The following table gathers 8 crystals of space group R-3m. For each of them, the volume per atom and effective hole mass were obtained by calculation with r2SCAN in GPAW.

```
crystal     volume per atom (Å³)  hole mass (mₑ)
CaP2C                     27.083             0.3
TaAgN2                    13.431             0.4
NaTlO2                    13.431             1.1
NaSbN2                    12.418             1.8
Zn2Al3InO8                10.257             1.8
Ti3Cd2O8                  12.738             2.0
NaAsF4                    12.567             3.4
NaCoO2                     9.362             4.2
```

The largest volume per atom in the table belongs to CaP2C (27.083 Å³), the smallest to NaCoO2 (9.362 Å³). A larger effective hole mass mostly goes together with a smaller volume per atom in this table, although some crystals depart from this. The tendency does not hold for NaAsF4 and Zn2Al3InO8. Here the crystal with the larger effective hole mass, NaAsF4 (3.4 mₑ against 1.8 mₑ), has the larger volume per atom: 12.567 Å³ against 10.257 Å³. If we separate the 4 crystals that contain oxygen from the rest, the mean volume per atom is 11.447 Å³ in the first group and 16.375 Å³ in the second.